**Calculated Poisson's ratios of crystals that contain silicon**

For 13 crystals that contain silicon, the Poisson's ratios listed here come from calculations with GFN1-xTB, carried out in tblite. One column stands apart: the mean atomic mass is read off the formula, not obtained from the calculations.

| crystal | mean atomic mass (u) | Poisson's ratio |
|---|---|---|
| Si7GeSnC7 (P3m1) | 30 | 0.2707 |
| Si3GeSnC5 (C222_1) | 34 | 0.2466 |
| HfSi4GeN8 (R3m) | 34 | 0.2190 |
| Si10GeSn (Cm) | 39 | 0.2790 |
| SiGe (Pm) | 50 | 0.2869 |
| Si4GeSn (C222) | 51 | 0.3016 |
| Si3Sn (P-4m2) | 51 | 0.3200 |
| Si2Ge5C (P-42m) | 54 | 0.3067 |
| Si3Ge3SnC (P3m1) | 54 | 0.3281 |
| Si5Sn3 (Pm) | 62 | 0.3291 |
| Si2Ge3Sn (I-4m2) | 65 | 0.3116 |
| Si4Ge5Pb (I-4m2) | 68 | 0.3049 |
| SiSn (R-3m) | 73 | 0.3561 |

In most cases, the crystals with the higher mean atomic mass are also the ones with the higher Poisson's ratio. Not every crystal follows suit. Although Si4Ge5Pb exceeds Si3Ge3SnC in mean atomic mass, with 68 u against 54 u, its Poisson's ratio of 0.3049 is lower than that of Si3Ge3SnC, which is 0.3281.

The same kind of departure appears for Si2Ge5C and Si3Sn. Here Si2Ge5C is the crystal with the higher mean atomic mass, at 54 u rather than 51 u, but its Poisson's ratio, 0.3067, is lower than the 0.3200 of Si3Sn. HfSi4GeN8 has the lowest Poisson's ratio in the table (0.2190), and SiSn the highest (0.3561).